## Point defects in crystals that contain zirconium, calculated substitution energy and change in volume per atom

The table lists substitution energy and change in volume per atom for 15 point defects in crystals that contain zirconium. All values were calculated with r2SCAN in VASP 6.6.1.

| crystal | crystal structure | defect | substitution energy (eV) | change in volume (%) |
|---|---|---|---|---|
| Zr4Ru2N | Fd-3m | Ti-doped, cell of 28 atoms | -0.36 | -1.28 |
| ScZr2InN4 | R3m | Al-doped, cell of 32 atoms | -2.17 | -2.07 |
| ZrTe | WC type | Se-doped, cell of 36 atoms | -0.74 | -0.91 |
| Zr3SiO8 | Cmmm | Sb-doped, cell of 24 atoms | 7.27 | 0.28 |
| ZrCuSiAs | P4/nmm | P-doped, cell of 32 atoms | -0.37 | -0.74 |
| ZrCr2 | cubic Laves | Mo-doped, cell of 24 atoms | 0.28 | -1.79 |
| ZrW2 | cubic Laves | V-doped, cell of 24 atoms | 0.11 | -0.69 |
| ZrN | rock salt | H-doped, cell of 32 atoms | 2.96 | -0.07 |
| Zr3Au | Pm-3n | Pd-doped, cell of 32 atoms | 0.35 | -0.17 |
| ZrHf2C2 | R-3m | Nb-doped, cell of 35 atoms | 0.44 | -1.02 |
| Sc3ZrN4 | Pm-3m | P-doped, cell of 32 atoms | 3.29 | 3.50 |
| ZrHf2C3 | P-3m1 | P-doped, cell of 24 atoms | 0.45 | 3.41 |
| LiZrAlPd | F-43m | Be-doped, cell of 32 atoms | 0.78 | -0.29 |
| SrZrPI | R3m | Na-doped, cell of 28 atoms | 0.76 | -0.96 |
| ZrTiPt2Si2 | Pmn2_1 | Sn-doped, cell of 24 atoms | 1.75 | 2.87 |

Where the substitution energy is higher, the change in volume per atom is mostly larger too. The tendency does not hold for Mo-doped ZrCr2 and Se-doped ZrTe. Here Mo-doped ZrCr2 has the higher substitution energy, 0.28 eV against -0.74 eV, but a smaller change in volume per atom, -1.79 % against -0.91 %. Sb-doped Zr3SiO8 and Al-doped ScZr2InN4 mark the two ends of the substitution energy range. The value is 7.27 eV for Sb-doped Zr3SiO8 and -2.17 eV for Al-doped ScZr2InN4. The 3 crystals that contain silicon have a mean substitution energy of 2.88 eV. The others have a mean of 0.51 eV. Each defect is neutral. Its energy assumes that atoms are exchanged with the pure elements.